Here we look at 10 crystals of space group C2/m that contain germanium. For each one, r2SCAN calculations in the unnamed code gave the density, longitudinal speed of sound, transverse speed of sound and bulk modulus shown in the table.

```
crystal,density (g/cm³),longitudinal speed of sound (km/s),transverse speed of sound (km/s),bulk modulus (GPa)
GeSn2Te4,6.169,3.1,1.6,37.37
GeSn2Te2Se2,6.053,3.4,1.7,46.39
GeSn2Se4,5.693,3.6,1.8,47.25
SiGe,3.917,6.6,4.0,84.47
Si3Ge,3.141,7.5,4.6,90.90
Si5Ge,2.869,8.0,4.8,92.92
Sr4GeSnO8,5.741,6.4,3.6,130.48
ReGe2,11.398,5.2,3.0,171.83
IrGe,13.721,4.9,2.6,200.87
Ti3GeO8,4.698,9.3,5.2,238.95
```

Start with the extremes: the density is highest for IrGe, at 13.721 g/cm³, and lowest for Si5Ge, at 2.869 g/cm³. In most cases a crystal with a higher density than another has a lower longitudinal speed of sound. One pair that goes against it is ReGe2 (density 11.398 g/cm³, longitudinal speed of sound 5.2 km/s) and GeSn2Te2Se2 (density 6.053 g/cm³, longitudinal speed of sound 3.4 km/s). ReGe2 has the higher density, yet its longitudinal speed of sound is higher. The 3 crystals that contain silicon have a mean density of 3.309 g/cm³, the others one of 7.639 g/cm³. For GeSn2Se4 the density is 5.693 g/cm³ and the longitudinal speed of sound 3.6 km/s. For Sr4GeSnO8 these are 5.741 g/cm³ and 6.4 km/s: nearly the same density, clearly different longitudinal speed of sound.